The table lists the calculated mean nearest-neighbour distance and surface energy of 7 films with (010) faces. All values were obtained with PET-OMat-S in UPET.

```
crystal         crystal structure    film  mean nearest-neighbour distance (Å)  surface energy (J/m²)
TaV2W3(010)                  Cmmm   4.4 Å                                 2.57                    2.7
AgW4(010)                    Fmmm   8.9 Å                                 2.67                    2.4
Al3Ni(010)                   Pnma   3.7 Å                                 2.42                    1.5
NiPdSiGe(010)              Pmn2_1  10.9 Å                                 2.40                    1.2
FeAs2(010)                   Pnnm  15.0 Å                                 2.35                    1.1
Na2CoRuO4(010)               C2/m   6.1 Å                                 2.06                    1.1
Ta4WC5(010)                  Immm   6.6 Å                                 2.17                    1.0
```

With 2.7 J/m², TaV2W3(010) has the highest surface energy of all crystals in the table, whereas the surface energy of Ta4WC5(010) is lowest, at 1.0 J/m². The mean nearest-neighbour distances and surface energies in the table are broadly correlated: crystals with a larger mean nearest-neighbour distance mostly show a higher surface energy. This trend is not followed by AgW4(010) and TaV2W3(010). For AgW4(010), the mean nearest-neighbour distance is 2.67 Å and the surface energy is 2.4 J/m², while for TaV2W3(010) they are 2.57 Å and 2.7 J/m². Thus the mean nearest-neighbour distance of AgW4(010) is larger, but its surface energy is lower. When the crystals are divided according to whether they contain tungsten, the mean surface energy is 2.0 J/m² for the 3 that do and 1.2 J/m² for those that do not.